The table below lists the formation energy and volume per atom of 8 crystals that contain copper. All values were calculated with PBE in the unnamed code.

```
crystal     structure  formation energy (eV/atom)  volume per atom (Å³)
CsCuAuBr3        Ama2                     -0.7677                  34.7
MgCu2SiSe4      P-3m1                     -0.2270                  23.3
NbCu3Se2S2       Cmm2                     -0.5787                  22.3
CuAg2Sn         P-6m2                      0.1795                  18.9
BaCu2GeO4       P-3m1                     -1.0057                  17.2
HfCu2GeO4       P-3m1                     -1.3216                  14.0
CuScO2         P4/mmm                     -1.7771                  10.7
Mg2CuGeO4         R3m                     -1.5398                  10.6
```

Among these crystals, the volume per atom is largest for CsCuAuBr3 and smallest for Mg2CuGeO4, with values of 34.7 Å³ and 10.6 Å³ respectively. When we compare volume per atom and formation energy, we find that the two tend to rise together: a larger volume per atom mostly goes with a higher formation energy.

Not every crystal fits this picture. For CsCuAuBr3 the volume per atom is 34.7 Å³, which is larger than the 18.9 Å³ of CuAg2Sn, but for CuAg2Sn the formation energy is 0.1795 eV/atom, and that of CsCuAuBr3, -0.7677 eV/atom, is lower. Averaged over the 4 crystals that contain oxygen, the volume per atom comes to 13.1 Å³, compared with 24.8 Å³ for the others.